### The mean nearest-neighbour distance and surface energy of films with (11-20) faces

The table below lists the mean nearest-neighbour distance and surface energy of 13 films with (11-20) faces. I calculated all values with PET-MAD-S 1.6 in UPET.

```json
[
  {"crystal": "ZrWC(11-20)", "crystal structure": "P3m1", "film": "4.7 Å", "mean nearest-neighbour distance (Å)": 2.095, "surface energy (J/m²)": 2.9},
  {"crystal": "TiAlMoC(11-20)", "crystal structure": "P-3m1", "film": "6.0 Å", "mean nearest-neighbour distance (Å)": 2.190, "surface energy (J/m²)": 2.6},
  {"crystal": "ZrC(11-20)", "crystal structure": "R3m", "film": "4.9 Å", "mean nearest-neighbour distance (Å)": 2.081, "surface energy (J/m²)": 2.5},
  {"crystal": "MoSiC2(11-20)", "crystal structure": "P3m1", "film": "7.8 Å", "mean nearest-neighbour distance (Å)": 1.885, "surface energy (J/m²)": 1.9},
  {"crystal": "InN(11-20)", "crystal structure": "wurtzite", "film": "8.8 Å", "mean nearest-neighbour distance (Å)": 2.113, "surface energy (J/m²)": 1.5},
  {"crystal": "CaSi2(11-20)", "crystal structure": "R-3m", "film": "7.7 Å", "mean nearest-neighbour distance (Å)": 2.546, "surface energy (J/m²)": 1.0},
  {"crystal": "Y2ClF(11-20)", "crystal structure": "R3m", "film": "5.5 Å", "mean nearest-neighbour distance (Å)": 2.479, "surface energy (J/m²)": 0.7},
  {"crystal": "Al5As4P(11-20)", "crystal structure": "R3m", "film": "4.0 Å", "mean nearest-neighbour distance (Å)": 2.361, "surface energy (J/m²)": 0.7},
  {"crystal": "Al2Ga3Sb5(11-20)", "crystal structure": "R3m", "film": "6.6 Å", "mean nearest-neighbour distance (Å)": 2.643, "surface energy (J/m²)": 0.6},
  {"crystal": "PdSe(11-20)", "crystal structure": "NiAs type", "film": "7.6 Å", "mean nearest-neighbour distance (Å)": 2.535, "surface energy (J/m²)": 0.5},
  {"crystal": "Al2In3Sb3As2(11-20)", "crystal structure": "R3m", "film": "8.9 Å", "mean nearest-neighbour distance (Å)": 2.620, "surface energy (J/m²)": 0.5},
  {"crystal": "Sb(11-20)", "crystal structure": "R-3m", "film": "8.8 Å", "mean nearest-neighbour distance (Å)": 2.878, "surface energy (J/m²)": 0.4},
  {"crystal": "BeCdHgSe3(11-20)", "crystal structure": "P3m1", "film": "6.1 Å", "mean nearest-neighbour distance (Å)": 2.406, "surface energy (J/m²)": 0.2}
]
```

ZrWC(11-20) has the highest surface energy here (2.9 J/m²), while BeCdHgSe3(11-20) sits at the other end with 0.2 J/m². Crystals with a larger mean nearest-neighbour distance mostly turn out to have a lower surface energy. Al2Ga3Sb5(11-20) and BeCdHgSe3(11-20) break the pattern. With 2.643 Å, Al2Ga3Sb5(11-20) has the larger mean nearest-neighbour distance (against 2.406 Å for BeCdHgSe3(11-20)), while its surface energy of 0.6 J/m² is higher than the 0.2 J/m² of BeCdHgSe3(11-20). I found another exception in ZrWC(11-20) and MoSiC2(11-20). Although ZrWC(11-20) has the larger mean nearest-neighbour distance of the two, 2.095 Å versus 1.885 Å, its surface energy is higher: 2.9 J/m² against 1.9 J/m² for MoSiC2(11-20). With a mean nearest-neighbour distance of 2.095 Å for ZrWC(11-20) and 2.113 Å for InN(11-20), the two are nearly alike in that respect. Their surface energies, 2.9 J/m² and 1.5 J/m², are not. The 4 crystals that contain carbon have a mean surface energy of 2.5 J/m², the others one of 0.7 J/m².